Crystals of space group P2/m that contain tellurium: calculated formation energy, lattice parameter a, density of states near the Fermi level and lattice parameter b

Listed below are 11 crystals of space group P2/m that contain tellurium together with their formation energy, lattice parameter a, density of states near the Fermi level and lattice parameter b, as calculated with r2SCAN+rVV10 using VASP.

```
crystal  formation energy (eV/atom)  a (Å)  DOS within 0.2 eV of the Fermi level (states/eV per atom)  b (Å)
ZrTaTe4                     -0.7023   6.65                                                        0.5  3.831
HfTaTe4                     -0.6565   6.64                                                        0.5  3.826
HfPdTe4                     -0.5587   6.33                                                        0.4  4.019
TaPtTe4                     -0.2871   6.21                                                        0.6  3.886
TaSnTe4                     -0.2705   6.57                                                        0.4  3.824
TaMoTe4                     -0.2533   6.29                                                        0.5  3.627
PtMoTe4                     -0.1635   5.86                                                        0.6  3.769
PdMoTe4                     -0.1378   5.88                                                        0.7  3.715
MoSnTe4                     -0.1023   6.25                                                        0.6  3.725
PtWTe4                      -0.0583   5.93                                                        0.5  3.776
ReSnTe4                      0.0046   6.13                                                        0.4  3.648
```

The table shows a tendency for the formation energy to be lower in crystals whose lattice parameter a is larger. ReSnTe4 and PtMoTe4 run against this tendency. ReSnTe4 has the larger lattice parameter a of the two (6.13 Å and 5.86 Å), while its formation energy is higher (0.0046 eV/atom and -0.1635 eV/atom). With 6.65 Å, the lattice parameter a of ZrTaTe4 is the largest in the table. That of PtMoTe4, 5.86 Å, is the smallest. The mean lattice parameter a is 6.47 Å among the 5 crystals that contain tantalum and 6.06 Å among the others.